## Table of formation energy, Young's modulus, longitudinal speed of sound and Debye temperature for crystals that contain nitrogen

Calculated values of formation energy, Young's modulus, longitudinal speed of sound and Debye temperature are given below for 16 crystals that contain nitrogen. All calculations were performed with MACE-MPA-0 in MACE 0.3.16.

<table>
<tr><th>crystal</th><th>formation energy (eV/atom)</th><th>Young's modulus (GPa)</th><th>longitudinal speed of sound (km/s)</th><th>elastic Debye temperature (K)</th></tr>
<tr><td>TiAlN2 (P4/mmm)</td><td>−1.338</td><td>356.82</td><td>9.568</td><td>874.46</td></tr>
<tr><td>Al3PN2 (P3m1)</td><td>−0.955</td><td>169.90</td><td>8.928</td><td>667.17</td></tr>
<tr><td>Ti2NbCN2 (P3m1)</td><td>−1.303</td><td>406.57</td><td>8.917</td><td>778.29</td></tr>
<tr><td>Ti4NbN5 (I4/mmm)</td><td>−1.614</td><td>368.85</td><td>8.691</td><td>763.99</td></tr>
<tr><td>ZrTiMo2N4 (P3m1)</td><td>−0.879</td><td>392.64</td><td>8.320</td><td>675.35</td></tr>
<tr><td>Zn2AlPN4 (I-4)</td><td>−0.698</td><td>214.99</td><td>7.541</td><td>634.02</td></tr>
<tr><td>VAlN2 (P-4m2)</td><td>−0.956</td><td>115.48</td><td>7.269</td><td>489.52</td></tr>
<tr><td>Hf4C3N (Pm-3m)</td><td>−1.286</td><td>524.35</td><td>6.760</td><td>583.27</td></tr>
<tr><td>Nb3InN4 (Pm-3m)</td><td>−0.461</td><td>162.74</td><td>6.753</td><td>399.27</td></tr>
<tr><td>Zr2Hf3CN4 (Immm)</td><td>−1.664</td><td>398.20</td><td>6.698</td><td>550.69</td></tr>
<tr><td>ZrHfAlN3 (P3m1)</td><td>−1.470</td><td>275.58</td><td>6.545</td><td>527.99</td></tr>
<tr><td>Ta2V2CN3 (C2/m)</td><td>−0.866</td><td>342.63</td><td>6.192</td><td>545.79</td></tr>
<tr><td>HfCrN2 (P4/mmm)</td><td>−1.097</td><td>254.59</td><td>5.840</td><td>467.88</td></tr>
<tr><td>Li5TiAs2N (P4/mmm)</td><td>−0.678</td><td>87.73</td><td>5.454</td><td>457.95</td></tr>
<tr><td>YSc3N (Pm-3m)</td><td>−0.539</td><td>91.82</td><td>5.298</td><td>370.04</td></tr>
<tr><td>In6AsP2N3 (P3m1)</td><td>0.053</td><td>72.17</td><td>4.427</td><td>263.48</td></tr>
</table>

Where the Young's modulus is higher, the formation energy is usually lower. One exception is given by ZrTiMo2N4 and ZrHfAlN3, with values of Young's modulus of 392.64 GPa and 275.58 GPa and values of formation energy of −0.879 eV/atom and −1.470 eV/atom. Here the crystal with the higher Young's modulus, ZrTiMo2N4, has the higher formation energy. A further exception is given by Hf4C3N and Ti4NbN5: the Young's modulus of Hf4C3N is higher (524.35 GPa against 368.85 GPa), yet its formation energy is higher (−1.286 eV/atom against −1.614 eV/atom). In6AsP2N3 shows the highest formation energy of the table and Zr2Hf3CN4 the lowest. The mean formation energy is −0.533 eV/atom for the 3 crystals that contain phosphorus and −1.089 eV/atom for all others. For ZrTiMo2N4 and Zr2Hf3CN4, the values of Young's modulus lie close together (392.64 GPa, 398.20 GPa), whereas those of formation energy do not (−0.879 eV/atom, −1.664 eV/atom).